**Calculated mean nearest-neighbour distance and surface energy for films that contain antimony**

The table lists mean nearest-neighbour distance and surface energy for 19 films that contain antimony. All values were calculated with SevenNet-l3i5 in SevenNet.

| crystal | crystal structure | film | mean nearest-neighbour distance (Å) | surface energy (J/m²) |
|---|---|---|---|---|
| Ga5BiSb4(11-20) | R3m | 4.4 Å | 2.660 | 0.345 |
| Ca3Al2GaSb(100) | Imm2 | 8.6 Å | 2.882 | 0.581 |
| FeSbS(010) | P2_1/c | 8.8 Å | 2.296 | 0.661 |
| AlSb(110) | zinc blende | 4.4 Å | 2.645 | 0.435 |
| Ga3SbAsP(11-20) | P3m1 | 4.1 Å | 2.405 | 0.417 |
| CrSb(11-20) | NiAs type | 8.0 Å | 2.685 | 1.093 |
| Ga2InSb2As(11-20) | P3m1 | 8.8 Å | 2.604 | 0.318 |
| CoSbS(100) | Pmn2_1 | 8.9 Å | 2.275 | 0.876 |
| GaBSbN(11-20) | R3m | 3.5 Å | 1.723 | 0.164 |
| MnNiSb(110) | half-Heusler | 8.4 Å | 2.546 | 1.210 |
| In2SbAs(100) | P-4m2 | 6.8 Å | 2.756 | 0.362 |
| Zr2Co2SbP(11-20) | R3m | 4.2 Å | 2.403 | 1.472 |
| AlGaSbAs(11-20) | P3m1 | 8.4 Å | 2.510 | 0.443 |
| In3SbAsP(11-20) | P3m1 | 6.5 Å | 2.667 | 0.388 |
| AlInSbP(11-20) | R3m | 10.8 Å | 2.491 | 0.540 |
| CuSbSe2(010) | Pnma | 6.1 Å | 2.438 | 0.198 |
| CoSb2O6(100) | P4_2/mnm | 7.0 Å | 1.979 | 1.026 |
| Ga2In2SbAs3(010) | Cm | 6.3 Å | 2.558 | 0.394 |
| Al3SbAs2(100) | I-4m2 | 8.3 Å | 2.508 | 0.564 |

The mean nearest-neighbour distance and the surface energy show no clear relation in this table. AlSb(110) and CrSb(11-20) match closely in mean nearest-neighbour distance (2.645 Å, 2.685 Å). They part clearly in surface energy (0.435 J/m², 1.093 J/m²). Ca3Al2GaSb(100) has the largest mean nearest-neighbour distance in the table: 2.882 Å. GaBSbN(11-20) has the smallest: 1.723 Å.